**Films that contain magnesium: band gap, work function and mean nearest-neighbour distance**

This table holds 12 films that contain magnesium. Each row gives the band gap, work function and mean nearest-neighbour distance, calculated with PBEsol in VASP 6.6.1.

| crystal | crystal structure | film | band gap (eV) | work function (eV) | mean nearest-neighbour distance (Å) |
|---|---|---|---|---|---|
| Mg3Bi(111) | Cu3Au type | 13.2 Å | 0.000 | 3.7 | 3.18 |
| SrMg2(10-10) | P6_3/mmc | 16.7 Å | 0.000 | 2.8 | 3.31 |
| Mg3Pd(111) | Cu3Au type | 9.6 Å | 0.000 | 4.1 | 2.81 |
| MgIn(110) | – | 9 Å, In at the surface | 0.000 | 4.0 | 3.15 |
| CaMg2(10-10) | – | 11 Å, Ca at the surface | 0.000 | 3.1 | 3.21 |
| Mg3Sn(111) | Cu3Au type | 5.1 Å | 0.000 | 3.8 | 3.10 |
| MgHg2(001) | I4/mmm | 8.8 Å | 0.000 | 4.2 | 3.00 |
| MgTa6Ga2C3(10-10) | – | 8 Å, Mg at the surface | 0.000 | 4.0 | 2.30 |
| Mg4NiO5(10-10) | – | 14 Å, Ni at the surface | 0.000 | 5.5 | 1.92 |
| MgIn2(010) | – | 9 Å, In at the surface | 0.000 | 4.0 | 3.17 |
| Mg2Zn3CdO6(10-10) | – | 10 Å, Cd at the surface | 0.000 | 5.3 | 2.06 |
| MgRh(110) | CsCl type | 13.1 Å | 0.000 | 4.3 | 2.65 |

The work function and the mean nearest-neighbour distance tend to move in opposite directions. A larger work function usually goes with a smaller mean nearest-neighbour distance. An exception is MgHg2(001) against MgTa6Ga2C3(10-10). Its work function is larger (4.2 eV against 4.0 eV), yet its mean nearest-neighbour distance is larger (3.00 Å against 2.30 Å). SrMg2(10-10) has the largest mean nearest-neighbour distance in the table, at 3.31 Å. Mg4NiO5(10-10) has the smallest, at 1.92 Å.